**Crystals of space group R3m: elastic constant C44, Young's modulus, band gap and minimum optical phonon frequency**

The table below lists the elastic constant C44, Young's modulus, band gap and minimum optical phonon frequency of 10 crystals of space group R3m. I calculate all values with PBEsol in VASP.

| crystal | C44 (GPa) | Young's modulus (GPa) | band gap (eV) | min. optical phonon at Γ (cm⁻¹) |
|---|---|---|---|---|
| HfSiGe4N8 | 105.17 | 307.1 | 1.89 | 144.09 |
| ZnSiCS | 65.63 | 210.4 | 0.82 | 119.83 |
| GePbTeSe | 34.27 | 68.9 | 0.40 | 56.02 |
| Al2Ga2Sb3As | 26.41 | 71.2 | 0.00 | 38.41 |
| GaHgSbSe | 20.56 | 59.8 | 0.00 | 28.53 |
| In4Sb2AsP | 20.44 | 58.1 | 0.00 | 27.44 |
| Ga2Cd3O6 | 16.45 | 50.9 | 0.00 | 24.55 |
| NbAg3Te3Se | 15.55 | 31.9 | 0.95 | 38.82 |
| Cd5TeS4 | 13.23 | 37.8 | 0.00 | 21.65 |
| YGaN2 | 3.67 | 65.3 | 1.08 | 96.08 |

YGaN2 has the lowest elastic constant C44, 3.67 GPa, and HfSiGe4N8 the highest, 105.17 GPa. Crystals with a higher elastic constant C44 mostly have a higher Young's modulus as well, though not without exception. Against this tendency, Ga2Cd3O6 has a higher elastic constant C44 than YGaN2 (16.45 GPa against 3.67 GPa) and yet a lower Young's modulus (50.9 GPa against 65.3 GPa).